# Table of degree of spin polarisation near the Fermi level and net spin moment per atom for crystals of four elements

VASP calculations at the r2SCAN+rVV10 level provide the degree of spin polarisation near the Fermi level and net spin moment per atom listed here for 12 crystals of four elements. PBEsol was used beforehand to relax the crystal structures. Mean atomic masses in the table follow from the formulas and are not results of the calculations.

| crystal | degree of spin polarisation (%) | mean atomic mass (u) | net moment per atom (μB) |
|---|---|---|---|
| Ba2CuMoSe6 (I4/m) | 80.25 | 91 | 0.152 |
| Sr2FeMoSe6 (Fm-3m) | 9.62 | 80 | 0.577 |
| MnCoNi3Pd3 (P-4m2) | 54.46 | 76 | 1.136 |
| AlFeCu3Pd3 (P-4m2) | 55.51 | 74 | 0.474 |
| Ba2CeCrS6 (P4/mmm) | 0.15 | 66 | 0.321 |
| FeCo3Ni3Pd (P-4m2) | 68.88 | 64 | 1.337 |
| Ba2NbRuO6 (P4/mmm) | 71.73 | 56 | 0.120 |
| La2AlFeS6 (Fm-3m) | 24.49 | 55 | 0.415 |
| AlCoNiCu (P4mm) | 44.02 | 52 | 0.477 |
| Ba2NbFeO6 (P4/mmm) | 49.10 | 52 | 0.475 |
| CoNiSb2O6 (P4mm) | 15.73 | 46 | 0.145 |
| Ca2TiFeO6 (P4/mmm) | 70.13 | 28 | 0.274 |

There is no clear link between degree of spin polarisation near the Fermi level and net spin moment per atom among these crystals.